We ran SevenNet-0 calculations in SevenNet 0.13.0 for 13 crystals of space group R-3c and report their formation energy and minimum optical phonon frequency in the following table. The column with the mean atomic mass needs no calculation, since the formula fixes it.

```
crystal  formation energy (eV/atom)  min. optical phonon at Γ (cm⁻¹)  mean atomic mass (u)
YGaO3                        -2.676                             -132                 41.33
YBO3                         -2.289                             -740                 29.54
KBiO3                        -1.125                              -60                 59.21
GaBiO3                       -1.485                             -151                 65.34
CuBiO3                       -0.814                               48                 64.10
LuYO3                        -3.493                             -197                 62.37
LiTaO3                       -2.733                             -170                 47.18
Tl2O3                        -0.683                               67                 91.35
GaInO3                       -1.609                             -167                 46.51
In2O3                        -1.597                              114                 55.53
GdGaO3                       -2.662                              -94                 54.99
Rb3AgO2                      -0.907                               38                 66.05
Rb3CuO2                      -1.008                               40                 58.66
```

Of all entries, Tl2O3 has the highest formation energy (-0.683 eV/atom), while LuYO3 has the lowest (-3.493 eV/atom). The formation energy and the minimum optical phonon frequency broadly follow each other in this table: where one is higher, the other is mostly higher. An example that does not fit is Rb3AgO2, whose formation energy (-0.907 eV/atom) is higher than that of In2O3 (-1.597 eV/atom), although its minimum optical phonon frequency (38 cm⁻¹) is lower than that of In2O3 (114 cm⁻¹). Averaged over the 3 crystals that contain yttrium, the formation energy is -2.819 eV/atom. For the rest it is -1.462 eV/atom.

In the phonon table, negative frequencies are how the code reports imaginary frequencies. An imaginary frequency means the structure is not stable in this form.